**Table of mean nearest-neighbour distance and band gap for crystals that contain zinc**

The mean nearest-neighbour distance and band gap given here for 16 crystals that contain zinc were calculated, with PBE as the method and VASP 6.6.1 as the code.

| crystal | structure | mean nearest-neighbour distance (Å) | band gap (eV) |
|---|---|---|---|
| ZnGaHgSb2 | P2/m | 2.89 | 0.000 |
| Zn3CdTe2O2 | P-4m2 | 2.33 | 0.000 |
| LuZnAlPd | F-43m | 2.83 | 0.000 |
| Zn3Sn2PbAs5P | I2_12_12_1 | 2.51 | 0.000 |
| Mg3ZnTe4 | Pm-3m | 2.96 | 0.000 |
| ZnSnO2 | P4/mmm | 2.36 | 0.000 |
| TaZnO3 | cubic perovskite | 2.16 | 0.000 |
| MnZnCo4S8 | F-43m | 2.28 | 0.215 |
| ZnSe | P6_422 | 2.52 | 0.487 |
| CaZn2CdO4 | Amm2 | 2.06 | 0.861 |
| Zn4Cd2SnPbTe8 | Pm | 2.75 | 0.894 |
| MgZnCdS2O | Cmc2_1 | 2.25 | 1.143 |
| Mg3Zn5Te8 | Cm | 2.70 | 1.374 |
| CdZnS2 | Pmn2_1 | 2.41 | 1.394 |
| MgZn2CdSe2S2 | Cmm2 | 2.45 | 1.435 |
| Zn2SeS | P-4m2 | 2.40 | 1.476 |

The mean nearest-neighbour distance barely separates MnZnCo4S8 and MgZnCdS2O, at 2.28 Å and 2.25 Å. The band gap does: 0.215 eV against 1.143 eV. In this table, the mean nearest-neighbour distance and the band gap show no clear relation. The 5 crystals that contain sulfur have a mean band gap of 1.133 eV, the others one of 0.329 eV.

Calculations of this kind do not show whether all of these crystals can be made, and some of them exist only on paper.